## Crystals that contain zirconium: minimum direct gaps

This page collects the calculated minimum direct gaps of 8 crystals that contain zirconium, obtained with PBE0@PBE in GPAW. Structures come from an earlier relaxation with LDA. Mean atomic masses come from the formulas, not from the calculations.

| crystal | minimum direct gap (eV) | mean atomic mass (u) |
|---|---|---|
| ZrHfO4 (Pmmn) | 7.02 | 56 |
| SrCaZr2O6 (Imm2) | 6.43 | 41 |
| BaZrO3 (cubic perovskite) | 6.02 | 55 |
| BaZr2PbO6 (P4/mmm) | 5.64 | 62 |
| ZrSnPb2O6 (Pmm2) | 4.54 | 72 |
| ZrSiO4 (Cmmm) | 4.15 | 31 |
| ZrWO5 (I4mm) | 3.86 | 51 |
| ZrHf2Ge3O9 (P4/mmm) | 3.66 | 54 |

The mean atomic mass says little about the minimum direct gap in this set of crystals. BaZrO3 (55 u) and ZrHf2Ge3O9 (54 u) hardly differ in mean atomic mass, but their minimum direct gap is 6.02 eV and 3.66 eV. The largest minimum direct gap belongs to ZrHfO4 at 7.02 eV, the smallest minimum direct gap to ZrHf2Ge3O9 at 3.66 eV.